Calculations with PBE, run in VASP 6.6.1, gave the maximum atomic spin moment and distance to the site's neighbours of 12 point defects in crystals that contain manganese, which are listed in the table.

| crystal | crystal structure | defect | max. spin moment of an atom (μB) | mean distance to neighbours (Å) |
|---|---|---|---|---|
| Mn4Al11 | P-1 | Cr-doped, cell of 30 atoms | 1.15 | 2.63 |
| MnZn | CsCl type | Cd-doped, cell of 32 atoms | 3.40 | 2.72 |
| MnGa4 | Im-3m | Mg-doped, cell of 30 atoms | 1.12 | 2.54 |
| MnNiO3 | R-3 | 25% Mg | 2.90 | 2.07 |
| Mn2Al5 | P4/mbm | 12.5% Zn | 2.06 | 2.73 |
| Mn2AlInGe2 | P4mm | 25% Si | 2.08 | 2.68 |
| NaMnO2 | C2/m | Pt-doped, cell of 32 atoms | 3.49 | 2.04 |
| Ti3MnO8 | P6_3mc | V-doped, cell of 24 atoms | 2.85 | 1.95 |
| Mn3CdSe4 | P3m1 | 6.25% Bi, +2.4% biaxial strain in the (0001) plane | 4.39 | 2.81 |
| Mn5Si3 | P6_3/mcm | 5% Co | 2.77 | 2.40 |
| MnNi4Cu3 | I4/mmm | 8.33% Pd | 3.39 | 2.58 |
| HfMnO3 | R3c | Cu-doped, cell of 40 atoms | 4.36 | 2.50 |

Within this set, knowing the distance to the site's neighbours of a crystal said little about its maximum atomic spin moment. In this set, the maximum atomic spin moment was largest for Mn3CdSe4 with 6.25% Bi, with 4.39 μB, and smallest for Mg-doped MnGa4, with 1.12 μB. Among the crystals in the table, 3 contain aluminium. Their mean maximum atomic spin moment came to 1.76 μB, while the remaining crystals averaged 3.19 μB.